I ran r2SCAN calculations in VASP 6.6.1 for 16 crystals of 5 elements. The table gives their effective electron mass and band gap.

| crystal | structure | electron mass (mₑ) | band gap (eV) |
|---|---|---|---|
| AlGa2InSbAs3 | Cm | 0.062 | 0.4 |
| Cd4SiGe3As4P4 | P1 | 0.074 | 0.9 |
| MgCd4HgSeS5 | Cm | 0.153 | 1.4 |
| Zn4SiGeSn2N8 | P1 | 0.178 | 1.7 |
| Mg4Ga2Ag2Se7S | Pm | 0.185 | 2.1 |
| MgZn2CdSeS3 | Cm | 0.194 | 2.3 |
| ScAl4GaIn2O12 | P1 | 0.368 | 3.0 |
| GeP2H5CI3 | Amm2 | 0.395 | 1.1 |
| AlGaTeSeS | Cc | 0.414 | 2.3 |
| Y2ScAl8InN12 | Cm | 0.428 | 3.3 |
| Cs3RbLi2In2Br12 | R3m | 0.602 | 2.8 |
| BaSrZrTiO6 | F-43m | 0.649 | 2.9 |
| Cs3RbLi2In2F12 | R3m | 0.701 | 6.3 |
| Na3Ta2NbB2O12 | Amm2 | 0.716 | 2.8 |
| Rb2KAsClF5 | I4mm | 1.718 | 4.9 |
| K2SrNiN6O12 | Fm-3 | 4.101 | 1.9 |

Crystals with a larger band gap mostly have a larger effective electron mass as well. It is a tendency, not a strict rule. ScAl4GaIn2O12 and K2SrNiN6O12 go against this. ScAl4GaIn2O12 has the larger band gap, 3.0 eV against 1.9 eV. Yet its effective electron mass is smaller, 0.368 mₑ against 4.101 mₑ.